**Crystals that contain copper: maximum atomic spin moments**

This file holds maximum atomic spin moments for 11 crystals that contain copper. The values come from WC calculations run in GPAW 26.7.0. Before these calculations, all structures had been relaxed with r2SCAN. The mean atomic mass is not a calculated result. It follows from the formula. These calculations do not show whether all of these crystals can be made. Some exist only on paper.

```json
[
  {"crystal": "LiCu2F4", "structure": "spinel", "max. spin moment of an atom (μB)": 0.426, "mean atomic mass (u)": 30.0},
  {"crystal": "Cu3Si4O12", "structure": "Im-3", "max. spin moment of an atom (μB)": 0.193, "mean atomic mass (u)": 26.1},
  {"crystal": "K2CuCl4", "structure": "P4/mmm", "max. spin moment of an atom (μB)": 0.480, "mean atomic mass (u)": 40.5},
  {"crystal": "Cu3Sn4O12", "structure": "Im-3", "max. spin moment of an atom (μB)": 0.181, "mean atomic mass (u)": 45.1},
  {"crystal": "HfGa2Cu2SnO8", "structure": "Imm2", "max. spin moment of an atom (μB)": 0.177, "mean atomic mass (u)": 49.4},
  {"crystal": "HfIn2Cu2SnO8", "structure": "Imm2", "max. spin moment of an atom (μB)": 0.142, "mean atomic mass (u)": 55.9},
  {"crystal": "FeCu3Se2S2", "structure": "Cmm2", "max. spin moment of an atom (μB)": 2.528, "mean atomic mass (u)": 58.6},
  {"crystal": "MnCu3Se2S2", "structure": "Cmm2", "max. spin moment of an atom (μB)": 2.141, "mean atomic mass (u)": 58.5},
  {"crystal": "CoCu2GeTe4", "structure": "I-42m", "max. spin moment of an atom (μB)": 1.751, "mean atomic mass (u)": 96.1},
  {"crystal": "TiCu2O4", "structure": "spinel", "max. spin moment of an atom (μB)": 0.609, "mean atomic mass (u)": 34.1},
  {"crystal": "CuCrO2", "structure": "R-3m", "max. spin moment of an atom (μB)": 2.701, "mean atomic mass (u)": 36.9}
]
```

The mean atomic mass does not follow the maximum atomic spin moment in any clear way in these data. Of the crystals listed, 3 contain tin. On average their maximum atomic spin moment is 0.167 μB. The other crystals average 1.354 μB.